### Exercise on crystals that contain cobalt: volume per atom and Fermi velocity

For this exercise we calculated the volume per atom and Fermi velocity of 8 crystals that contain cobalt with PBEsol, using GPAW, and collected the results in the table.

```
crystal,structure,volume per atom (Å³),mean Fermi velocity (×10⁵ m/s)
CoNiPt2,Cmmm,12.88,3.03
NbMnInCo,F-43m,14.08,1.59
CoPd,R-3m,12.82,3.56
CoRu3,Pmm2,12.58,3.81
Co3Rh,P-6m2,11.43,2.96
CoRu2Mo,P-6m2,13.19,3.66
V2Co,antifluorite,13.80,2.37
Co2TeO,P3m1,14.71,1.90
```

No crystal in the table exceeds Co2TeO in volume per atom (14.71 Å³), and none falls below Co3Rh (11.43 Å³). Compare the volume per atom with the Fermi velocity: where the first is larger, the second is usually lower. Compare CoRu2Mo with Co3Rh. Although CoRu2Mo has the larger volume per atom of the two (13.19 Å³ against 11.43 Å³), its Fermi velocity of 3.66 ×10⁵ m/s is higher than the 2.96 ×10⁵ m/s of Co3Rh.